Crystals that contain magnesium: density and band gap

This section collects density and band gap for 13 crystals that contain magnesium. The values are results of PBEsol calculations carried out with VASP.

```json
[
  {"crystal": "Mg2ZnCd2Te5", "structure": "R3m", "density (g/cm³)": 4.97, "band gap (eV)": 1.034},
  {"crystal": "MgGeS3", "structure": "R-3", "density (g/cm³)": 3.41, "band gap (eV)": 0.846},
  {"crystal": "MgSc4CdSe8", "structure": "F-43m", "density (g/cm³)": 4.55, "band gap (eV)": 0.625},
  {"crystal": "MgZn5Te3Se3", "structure": "P3m1", "density (g/cm³)": 5.19, "band gap (eV)": 0.588},
  {"crystal": "YbMg2Sb2", "structure": "P-3m1", "density (g/cm³)": 5.63, "band gap (eV)": 0.550},
  {"crystal": "MgSnPbS3", "structure": "I4mm", "density (g/cm³)": 5.39, "band gap (eV)": 0.482},
  {"crystal": "MgPb4TeSe4", "structure": "R3m", "density (g/cm³)": 7.74, "band gap (eV)": 0.251},
  {"crystal": "MgCo4S6", "structure": "R-3", "density (g/cm³)": 5.08, "band gap (eV)": 0.000},
  {"crystal": "MgPdO2", "structure": "R-3m", "density (g/cm³)": 6.54, "band gap (eV)": 0.000},
  {"crystal": "LiMg2", "structure": "P-3m1", "density (g/cm³)": 1.42, "band gap (eV)": 0.000},
  {"crystal": "MgCdB2C2", "structure": "Pmm2", "density (g/cm³)": 4.49, "band gap (eV)": 0.000},
  {"crystal": "Mg2ZnCd2Ni", "structure": "F222", "density (g/cm³)": 6.28, "band gap (eV)": 0.000},
  {"crystal": "Mg4MnN4", "structure": "P-43m", "density (g/cm³)": 3.16, "band gap (eV)": 0.000}
]
```

Crystals that contain tellurium, of which there are 3, show a mean band gap of 0.624 eV, while the other crystals average 0.250 eV. No clear connection between the band gap and the density can be seen in these data.